# Crystals of the Cu3Au type compared by volume per atom and density

Here we compare volume per atom and density for 16 crystals of the Cu3Au type. The values come from calculations with PBE, run in the unnamed code. One column is different. The mean atomic mass comes from the formula, not from the calculations.

```
crystal,volume per atom (Å³),density (g/cm³),mean atomic mass (u)
TlOs3,16.23,19.82,194
W3Bi,18.10,17.44,190
W3Si,15.34,15.69,145
Ag3Os,16.81,12.69,128
SrTa3,21.71,12.06,158
PtF3,10.78,9.71,63
TaGe3,17.54,9.44,100
Cd3I,30.06,6.41,116
Zr3H,19.09,5.97,69
NaSe3,21.45,5.03,65
Cs3N,37.98,4.51,103
SrY3,35.94,4.09,89
KZn3,25.35,3.85,59
Sr3P,33.61,3.63,73
SrAl3,22.38,3.13,42
Ca3Fe,30.93,2.36,44
```

Cs3N has the largest volume per atom in the table, at 37.98 Å³. PtF3 has the smallest volume per atom, at 10.78 Å³. There is a tendency here. Crystals with a larger volume per atom mostly show a lower density. Take W3Bi and PtF3. W3Bi has the larger volume per atom, 18.10 Å³ against 10.78 Å³. But its density is higher, 17.44 g/cm³ against 9.71 g/cm³. Of the two, W3Bi has the larger volume per atom. Still, it is the denser one. Its atoms are heavier on average: 190 u against 63 u for PtF3. Density is mean atomic mass over volume per atom, so this explains it. Compare SrTa3 with NaSe3. Their volume per atom values, 21.71 Å³ and 21.45 Å³, nearly match. Their density values, 12.06 g/cm³ and 5.03 g/cm³, clearly do not.

Volumes from PBE are usually slightly larger than measured ones. So the densities come out slightly too low.